This table summarizes maximum zone-centre phonon frequency without LO shift, volume per atom and minimum optical phonon frequency of 10 crystals of space group P6_422, as computed at the PET-MAD-S 1.6 level with UPET 0.3.1.

```
crystal  max. phonon at Γ, no LO shift (cm⁻¹)  volume per atom (Å³)  min. optical phonon at Γ (cm⁻¹)
CrSi2                                   471.0                11.659                            206.0
ZnS                                     337.3                17.735                             65.4
ZnSe                                    228.1                20.617                             56.1
ZnTe                                    188.7                25.958                             54.2
ZnO                                     572.0                10.574                            −26.9
TaRu2                                   240.4                15.357                            −37.8
TaAg2                                   177.1                17.317                            −75.2
SiO2                                   1152.8                13.671                            −78.5
NbCu2                                   244.0                14.134                            −81.4
TaIr2                                   188.8                15.661                            −84.9
```

Across the set, volume per atom spans 10.574 Å³ (ZnO) to 25.958 Å³ (ZnTe). Crystals with a higher maximum zone-centre phonon frequency without LO shift tend to have a smaller volume per atom.

Compared with TaRu2, ZnS has a higher maximum zone-centre phonon frequency without LO shift (337.3 cm⁻¹ versus 240.4 cm⁻¹) and yet a larger volume per atom (17.735 Å³ versus 15.357 Å³). On average, volume per atom is 18.721 Å³ for the 4 crystals that contain zinc and 14.633 Å³ for the rest. With a maximum zone-centre phonon frequency without LO shift of 188.7 cm⁻¹, ZnTe is close to TaIr2 (188.8 cm⁻¹). Their volumes per atom, however, are 25.958 Å³ and 15.661 Å³. Any negative frequency in this table represents an imaginary phonon mode. Such modes indicate that the structure is unstable in its present form.